# Films with (100) faces: work function and density of states near the Fermi level

For 17 films with (100) faces, the work function and density of states near the Fermi level were calculated with RPBE using GPAW 26.7.0, and the results are given below. Before these calculations, all structures had been relaxed with PBEsol.

| crystal | crystal structure | film | work function (eV) | DOS within 0.2 eV of the Fermi level (states/eV per atom) |
|---|---|---|---|---|
| VO2(100) | – | 11 Å, O at the surface | 5.6 | 0.42 |
| Ti3Nb3Se2O10(100) | – | 10 Å, Se at the surface | 4.9 | 0.48 |
| NiSi(100) | – | 10 Å, Si at the surface | 4.7 | 0.42 |
| PdIrSi2(100) | Pmn2_1 | 8.7 Å | 4.6 | 0.41 |
| W2MoSi6(100) | – | 12 Å, Si at the surface | 4.6 | 0.32 |
| NiPdSi2(100) | Pmn2_1 | 10.2 Å | 4.6 | 0.37 |
| HfCo2Si2(100) | I4/mmm | 7.4 Å | 4.4 | 0.96 |
| FeCoPt(100) | Imm2 | 3.9 Å | 4.4 | 1.17 |
| ZrCuSiAs(100) | P4/nmm | 7.3 Å | 4.4 | 0.50 |
| WMoSi4(100) | C2/m | 3.9 Å | 4.3 | 1.10 |
| Ga3Sb2N(100) | I-4m2 | 5.8 Å | 4.3 | 0.22 |
| Ta3Ga2(100) | P4/mbm | 3.4 Å | 4.3 | 0.95 |
| W3BiP2(100) | – | 8 Å, Bi at the surface | 4.2 | 0.53 |
| HfTiCu2Ge2(100) | I4mm | 7.4 Å | 4.2 | 0.61 |
| InAgBi(100) | Imm2 | 8.0 Å | 3.9 | 0.37 |
| Ti4CN(100) | I-4m2 | 8.3 Å | 3.3 | 0.55 |
| Ti7C2N5(100) | C2/m | 9.4 Å | 2.9 | 0.33 |

The highest density of states near the Fermi level in the table belongs to FeCoPt(100), at 1.17 states/eV per atom, and the lowest to Ga3Sb2N(100), at 0.22 states/eV per atom. Here the work function shows no consistent relation to the density of states near the Fermi level.